For 8 point defects in crystals that contain gold, the distance to the site's neighbours and substitution energy were calculated with r2SCAN using VASP and are given below.

```
crystal   crystal structure                      defect  mean distance to neighbours (Å)  substitution energy (eV)
Au                      fcc  Sc-doped, cell of 27 atoms                             2.90                      -2.4
Ga2InAu2           P6_3/mmc  Al-doped, cell of 30 atoms                             2.70                       0.0
CuAu3            Cu3Au type  Zn-doped, cell of 32 atoms                             2.85                      -0.4
YAuO2              P6_3/mmc  La-doped, cell of 32 atoms                             2.40                       0.5
ThAu                   Cmcm  Hf-doped, cell of 24 atoms                             2.92                       0.7
Au2P3                  C2/m  Pd-doped, cell of 30 atoms                             2.32                       0.1
AuSb2                  Pa-3  Bi-doped, cell of 24 atoms                             2.90                       0.1
BaAu5                P6/mmm  Sr-doped, cell of 36 atoms                             3.56                       0.1
```

No consistent trend connects the distance to the site's neighbours with the substitution energy here. At the extremes of distance to the site's neighbours lie Sr-doped BaAu5, with 3.56 Å, and Pd-doped Au2P3, with 2.32 Å. Each defect is neutral. The reference for exchanged atoms is the corresponding pure element.